Each of the 10 single layers in the table has its band gap and electron affinity from a calculation with SCAN, run in VASP. All calculations start from structures that had been relaxed with rev-vdW-DF2.

| crystal | band gap (eV) | electron affinity (eV) |
|---|---|---|
| BN | 5.2 | 0.839 |
| SnPbO2 | 2.9 | 1.984 |
| SnO | 2.9 | 2.830 |
| CrBr3 | 2.5 | 4.560 |
| GeC | 2.3 | 2.765 |
| MoO3 | 1.9 | 6.956 |
| WSe2 | 1.7 | 3.587 |
| Ge2SeS | 1.5 | 3.307 |
| SnSe | 1.1 | 3.332 |
| Sb4Te3Se3 | 0.7 | 4.601 |

The electron affinity and the band gap tend to move in opposite directions: a larger electron affinity usually comes with a smaller band gap. Compare CrBr3 with Ge2SeS: a larger electron affinity for CrBr3 (4.560 eV against 3.307 eV) comes with a larger band gap (2.5 eV against 1.5 eV). The trend also fails for MoO3 relative to SnSe. Although its electron affinity is larger (6.956 eV versus 3.332 eV), MoO3 has a band gap of 1.9 eV, which is larger than the 1.1 eV of SnSe. The electron affinity ranges from 0.839 eV for BN to 6.956 eV for MoO3.